This table gives the c-axis Drude plasma energy and minimum optical phonon frequency of 17 crystals of space group P-3m1 as calculated with PBEsol in the unnamed code.

```
crystal,c-axis Drude plasma energy (eV),min. optical phonon at Γ (cm⁻¹)
AgSn,8.9,21.3
SrSn2Sb2,1.6,35.1
Ga3Ag2,8.2,53.1
InCu2Au,6.9,64.4
CaGe2Sn2,3.0,72.7
AuRhSn2,5.0,84.2
In3Ir2,4.2,91.0
CaAl2Ga2,4.0,102.9
Hf2TiSi3,2.9,112.1
Zr2WN3,6.9,115.2
Hf2NbCN2,5.7,120.0
SrMg2Si2,3.9,124.8
Al3Ni2Rh,6.4,140.3
Zr2NbCN2,5.9,142.6
Al3Ni2Ru,5.2,156.1
Al2Ni,6.4,170.4
Al3Ni2,4.5,203.2
```

Between the c-axis Drude plasma energy and the minimum optical phonon frequency, no consistent trend can be seen here. No crystal here exceeds Al3Ni2 in minimum optical phonon frequency, which reaches 203.2 cm⁻¹, and none falls below AgSn, which comes to 21.3 cm⁻¹.